**Table of formation energy and lattice parameter a for crystals of space group Pmna**

Below are 7 crystals of space group Pmna with their formation energy and lattice parameter a. The values come from calculations with PBE, run in VASP.

```
crystal    formation energy (eV/atom)  a (Å)
MgPdO2                          -1.51   5.40
SrGaSi                          -0.41   4.51
ZnPdO2                          -0.89   5.37
CdPdO2                          -0.73   5.55
HgPdO2                          -0.37   5.48
NiAu3Pb2                         0.03   5.88
Sr2ZrHfO6                       -3.36   5.85
```

The lattice parameter a is largest for NiAu3Pb2 (5.88 Å) and smallest for SrGaSi (4.51 Å). In this table, the formation energy does not follow the lattice parameter a in any clear way. For NiAu3Pb2, the lattice parameter a is 5.88 Å and the formation energy is 0.03 eV/atom. For Sr2ZrHfO6, they are 5.85 Å and -3.36 eV/atom. So the lattice parameter a matches closely, but the formation energy clearly differs.